### Results for films with (11-20) faces: surface energy and mean nearest-neighbour distance

The following table gives calculated values of the surface energy and mean nearest-neighbour distance for 9 films with (11-20) faces. All calculations were carried out with SevenNet-l3i5+D3(BJ) in SevenNet.

| crystal | crystal structure | film | surface energy (J/m²) | mean nearest-neighbour distance (Å) |
|---|---|---|---|---|
| InCuO2(11-20) | P6_3/mmc | 5.0 Å | 1.0 | 1.90 |
| MgSiO3(11-20) | R3c | 7.3 Å | 1.5 | 1.73 |
| Mg2SeS(11-20) | R3m | 4.1 Å | 0.6 | 2.41 |
| ScZnInO4(11-20) | R3m | 8.6 Å | 1.3 | 2.00 |
| Al2O3(11-20) | R-3 | 7.2 Å | 2.0 | 1.81 |
| In2AsP(11-20) | R3m | 6.4 Å | 0.7 | 2.58 |
| CdS(11-20) | wurtzite | 4.2 Å | 0.5 | 2.47 |
| MgGeN2(11-20) | P3m1 | 4.8 Å | 1.6 | 1.86 |
| LiTaO3(11-20) | R3c | 7.7 Å | 1.6 | 1.91 |

The mean nearest-neighbour distance ranged from 1.73 Å for MgSiO3(11-20) to 2.58 Å for In2AsP(11-20). The mean nearest-neighbour distance and the surface energy largely ran against each other: a larger mean nearest-neighbour distance usually came with a lower surface energy. This did not hold for MgGeN2(11-20) and MgSiO3(11-20). The mean nearest-neighbour distance of MgGeN2(11-20) was larger (1.86 Å against 1.73 Å), while its surface energy was higher (1.6 J/m² against 1.5 J/m²).